The following table gives 10 crystals that contain nitrogen together with their Debye temperature, volume per atom and minimum direct gap, as obtained from GFN1-xTB calculations run in tblite. Unlike the other columns, the mean atomic mass needs no calculation of this kind, since it is fixed by the formula.

| crystal | structure | elastic Debye temperature (K) | volume per atom (Å³) | mean atomic mass (u) | minimum direct gap (eV) |
|---|---|---|---|---|---|
| B6AsN5 | Cm | 1305 | 7.15 | 17 | 2.15 |
| TiSi4GeN8 | F-43m | 858 | 9.33 | 25 | 1.59 |
| B5P3N2 | R3m | 1091 | 9.60 | 17 | 0.80 |
| ZrSi4GeN8 | F-43m | 706 | 9.77 | 28 | 2.03 |
| HfSi4GeN8 | F-43m | 661 | 9.89 | 34 | 1.80 |
| B5P4N | Cm | 1027 | 10.62 | 19 | 2.09 |
| GaB3P2N2 | Cm | 697 | 10.72 | 24 | 0.90 |
| HfSi5N8 | I-4 | 568 | 11.03 | 31 | 2.09 |
| B6As5N | P31m | 766 | 11.68 | 38 | 2.06 |
| HfSi5N8 | Pm | 523 | 12.03 | 31 | 1.83 |

At one end of the range is B6AsN5, whose minimum direct gap is largest in the table at 2.15 eV, and at the other end is B5P3N2, whose minimum direct gap is smallest, at 0.80 eV. There is no obvious tendency connecting Debye temperature and minimum direct gap in this table, so one cannot be used to guess the other. Compare TiSi4GeN8 1.59 eV, ZrSi4GeN8 2.03 eV, HfSi4GeN8 1.80 eV. These crystals differ in one element only, taken from successive periods of the same group, yet the minimum direct gap does not move steadily one way.